For 8 films with (010) faces, the table gives the density of states near the Fermi level and work function as calculated with PBE in CP2K. Prior to these calculations, the structures were relaxed with PBEsol.

<table>
<tr><th>crystal</th><th>crystal structure</th><th>film</th><th>DOS within 0.2 eV of the Fermi level (states/eV per atom)</th><th>work function (eV)</th></tr>
<tr><td>HfGe2(010)</td><td>Cmcm</td><td>22.1 Å</td><td>0.3</td><td>4.2</td></tr>
<tr><td>TiSiGe(010)</td><td>Fdd2</td><td>6.5 Å</td><td>1.0</td><td>3.9</td></tr>
<tr><td>Hf2TiC3(010)</td><td>Cmmm</td><td>13.5 Å</td><td>0.2</td><td>4.3</td></tr>
<tr><td>CoTe2(010)</td><td>Pnnm</td><td>18.6 Å</td><td>0.6</td><td>4.6</td></tr>
<tr><td>Hf2Ti2NbN5(010)</td><td>Imm2</td><td>4.4 Å</td><td>0.5</td><td>2.6</td></tr>
<tr><td>VWSi4(010)</td><td>Cmmm</td><td>15.6 Å</td><td>0.5</td><td>4.4</td></tr>
<tr><td>WMo2(010)</td><td>Fmmm</td><td>11.1 Å</td><td>0.8</td><td>4.6</td></tr>
<tr><td>Hf2Al3Cu(010)</td><td>Cm</td><td>4.3 Å</td><td>0.8</td><td>4.5</td></tr>
</table>

No clear relation between density of states near the Fermi level and work function appears in these data.